Table of density of states near the Fermi level and change in volume per atom, aluminium-doped crystals

This memo covers 15 aluminium-doped crystals. For each, density of states near the Fermi level and change in volume per atom were calculated with HSE06, using the unnamed code.

| crystal | crystal structure | defect | DOS within 0.4 eV of the Fermi level (states/eV per atom) | change in volume (%) |
|---|---|---|---|---|
| Rh | fcc | Al-doped, cell of 27 atoms | 0.9 | 0.07 |
| Ru | hcp | Al-doped, cell of 36 atoms | 0.6 | 0.23 |
| Ti5Sn3 | P6_3/mcm | Al-doped, cell of 32 atoms | 0.5 | -0.87 |
| Y5Si3 | P6_3/mcm | Al-doped, cell of 32 atoms | 0.4 | 1.05 |
| Nb4Sn3 | I4/mmm | Al-doped, cell of 35 atoms | 0.4 | -0.78 |
| VMo4Si2Ge | I4/mcm | Al-doped, cell of 32 atoms | 0.4 | 0.07 |
| InTe | rock salt | Al-doped, cell of 32 atoms | 0.4 | -0.78 |
| YSi2 | I4_1/amd | Al-doped, cell of 30 atoms | 0.4 | 0.68 |
| In2Pt | antifluorite | Al-doped, cell of 24 atoms | 0.3 | 1.40 |
| InNi | CsCl type | Al-doped, cell of 32 atoms | 0.3 | -1.24 |
| Ga2Mo2C | P6_3/mmc | Al-doped, cell of 40 atoms | 0.3 | 0.03 |
| HfNi2Si2 | I4/mmm | Al-doped, cell of 25 atoms | 0.3 | 1.36 |
| CuSn | NiAs type | Al-doped, cell of 32 atoms | 0.2 | -1.42 |
| NbN | NiAs type | Al-doped, cell of 36 atoms | 0.2 | -0.74 |
| YB6 | Pm-3m | Al-doped, cell of 28 atoms | 0.1 | 6.81 |

The change in volume per atom of Al-doped YB6 is the largest in the set (6.81 %). The change in volume per atom of Al-doped CuSn is the smallest (-1.42 %). In this table the change in volume per atom and the density of states near the Fermi level show no clear relation.